### The surface energy and mean nearest-neighbour distance of films that contain oxygen as calculated

The table below lists 11 films that contain oxygen together with their surface energy and mean nearest-neighbour distance, all of which were calculated with MACE-MPA-0 in MACE 0.3.16.

```
crystal           crystal structure    film  surface energy (J/m²)  mean nearest-neighbour distance (Å)
TiGeO4(100)                   I-4m2   3.7 Å                    0.5                               1.8365
PtRhO4(010)                    Cmmm   6.5 Å                    0.7                               1.9735
NaNbO3(10-11)                   R-3   4.4 Å                    0.6                               1.9577
SiO2(100)                    Pna2_1  10.2 Å                    1.8                               1.5863
LiPbIO(010)                    C2/m   4.1 Å                    0.2                               2.1204
YNbO4(001)                     P2/c   5.3 Å                    0.7                               1.9570
VO2(100)                     rutile  11.5 Å                    0.8                               1.8739
MgZnO2(010)                      Cm   6.5 Å                    1.1                               1.9317
Li2NbBiO6(11-20)                R-3   7.9 Å                    0.7                               1.9686
CaO2(010)                      C2/c   8.9 Å                    1.5                               1.7872
Al2O3(11-20)                    R-3   4.8 Å                    1.3                               1.7542
```

The two ends of the table in surface energy are SiO2(100), with 1.8 J/m², and LiPbIO(010), with 0.2 J/m², the former having the highest surface energy and the latter the lowest surface energy. A general trend links the two properties, in that a higher surface energy usually comes with a smaller mean nearest-neighbour distance. PtRhO4(010) and TiGeO4(100) run against this tendency. PtRhO4(010) has the higher surface energy (0.7 J/m² against 0.5 J/m²), while its mean nearest-neighbour distance of 1.9735 Å is larger than the 1.8365 Å of TiGeO4(100).